Density of states near the Fermi level and formation energy of selected crystals that contain niobium

The table below lists density of states near the Fermi level and formation energy for 16 crystals that contain niobium, calculated with PBE in Quantum ESPRESSO. Unlike the other columns, mean atomic mass follows from the formula and was not calculated.

```
crystal       structure  DOS within 0.2 eV of the Fermi level (states/eV per atom)  formation energy (eV/atom)  mean atomic mass (u)
Ca2NbFeO6        P4/mmm                                                      0.293                     −2.4630                 32.49
HfNbGe2O6        P4/mmm                                                      0.358                     −1.9264                 51.27
NbSi2            P6_422                                                      0.391                     −0.5629                 49.69
ZrHfNb3N5          Imm2                                                      0.399                     −1.3023                 61.85
NbMo2Ge6           C222                                                      0.405                     −0.1781                 80.07
Nb3Ga2           P4/mbm                                                      0.413                     −0.3658                 83.63
Ti4NbN5            C2/m                                                      0.434                     −1.5961                 35.44
NbMnB2             Amm2                                                      0.528                     −0.5531                 42.37
Nb2Mo3             C2/m                                                      0.554                     −0.0879                 94.73
TaNbSe5              Pm                                                      0.614                     −0.3986                 95.53
Nb3W2Mo            P3m1                                                      0.645                     −0.0604                123.72
Nb3ZnNi            I4mm                                                      0.701                     −0.0795                 80.56
NbNiSi     half-Heusler                                                      0.956                     −0.3721                 59.89
NbMn               R-3m                                                      0.996                      0.2846                 73.92
TiNbCo6          P4/mmm                                                      1.079                     −0.2051                 61.80
Hf3Nb4             Fmm2                                                      1.528                      0.0994                129.58
```

Crystals with a higher formation energy tend to have a higher density of states near the Fermi level as well, though not without exceptions. NbMo2Ge6 goes against this: its formation energy is higher than that of TaNbSe5 (−0.1781 eV/atom against −0.3986 eV/atom), yet its density of states near the Fermi level is lower (0.405 states/eV per atom against 0.614 states/eV per atom). Nb3Ga2 and NbNiSi have nearly the same formation energy (−0.3658 eV/atom and −0.3721 eV/atom) but clearly different density of states near the Fermi level (0.413 states/eV per atom and 0.956 states/eV per atom). Of all entries, Hf3Nb4 has the highest density of states near the Fermi level, at 1.528 states/eV per atom. Ca2NbFeO6 has the lowest, at 0.293 states/eV per atom.